Density and volume per atom of crystals of space group P4/mmm that contain oxygen

Below are 14 crystals of space group P4/mmm that contain oxygen. Their density and volume per atom were calculated using PBE as implemented in the unnamed plane-wave code.

```
crystal   density (g/cm³)  volume per atom (Å³)
Ta2B2O              11.28                  11.8
Cd3HgO4              8.98                  13.9
TaNbO                8.13                  19.7
InCuO                6.05                  17.8
Bi2Te2O3             5.97                  28.7
ZnSbO                5.58                  20.1
Ti2NO                5.39                   9.7
Sr2CuSO2             4.80                  17.5
La3LuO2              4.76                  36.2
Mg5CdO6              4.35                  10.5
Mg3ZnO4              4.30                   9.8
LiGaO4               4.10                   9.5
As2CO3               3.72                  15.6
ScSi4O               2.48                  19.4
```

Ta2B2O has the highest density in the table (11.28 g/cm³), and ScSi4O the lowest density (2.48 g/cm³). In this table there is no clear relation between volume per atom and density. For reference, density equals mean atomic mass divided by volume per atom, and the factor 1.6605 turns u/Å³ into g/cm³. For TaNbO and ScSi4O the volume per atom is almost equal (19.7 Å³, 19.4 Å³), whereas the density is 8.13 g/cm³ for one and 2.48 g/cm³ for the other.

PBE typically overestimates volumes slightly, and the densities are correspondingly a little too low.